Below are density, Debye temperature, shear modulus and mean nearest-neighbour distance of 8 elemental crystals. All values come from SCAN calculations run in VASP 6.6.1.

```
crystal,structure,density (g/cm³),elastic Debye temperature (K),shear modulus (GPa),mean nearest-neighbour distance (Å)
Si,P6_3/mmc,2.333,656,68.0,2.346
Fe,fcc,9.426,729,210.3,2.405
Ni,fcc,9.431,550,122.8,2.445
Cu,fcc,9.364,386,62.9,2.516
Mo,bcc,10.214,474,130.0,2.726
W,bcc,19.479,379,158.5,2.731
Sn,diamond,5.593,205,23.1,2.839
Zr,fcc,6.530,266,33.6,3.201
```

As a rule, though not without exceptions, a crystal with a higher shear modulus also has a higher density. Si and Zr run against this: Si has the higher shear modulus (68.0 GPa against 33.6 GPa), yet its density is lower, 2.333 g/cm³ against 6.530 g/cm³. A further exception: Fe has the higher shear modulus (210.3 GPa against 130.0 GPa), yet its density is lower than that of Mo (9.426 g/cm³ against 10.214 g/cm³). Of all entries, Fe has the highest shear modulus at 210.3 GPa, while Sn has the lowest at 23.1 GPa.